Please find below the Grüneisen parameter and elastic constant C12 of 15 crystals with the half-Heusler structure, which I calculated with PBEsol in VASP.

\begin{tabular}{lrr}
\hline
crystal & Grüneisen parameter at 300 K & C12 (GPa) \\
\hline
LiMgAs & 1.18 & 25 \\
LiGaSi & 1.22 & 34 \\
TiNiSi & 1.43 & 112 \\
RuWSi & 1.47 & 203 \\
HfPtSi & 1.57 & 142 \\
TaNiSi & 1.62 & 152 \\
TiIrSb & 1.65 & 133 \\
ScPdSb & 1.70 & 85 \\
LuPdSb & 1.74 & 76 \\
NiSiGe & 1.75 & 117 \\
MgCuSb & 1.75 & 54 \\
CoPtSi & 1.75 & 145 \\
NbCoSb & 1.88 & 115 \\
PtIrSi & 1.95 & 149 \\
InNiSb & 2.04 & 65 \\
\hline
\end{tabular}

The Grüneisen parameter does not follow the elastic constant C12 in any clear way here. Of the crystals in the table, RuWSi has the highest elastic constant C12, at 203 GPa, and LiMgAs has the lowest elastic constant C12, at 25 GPa.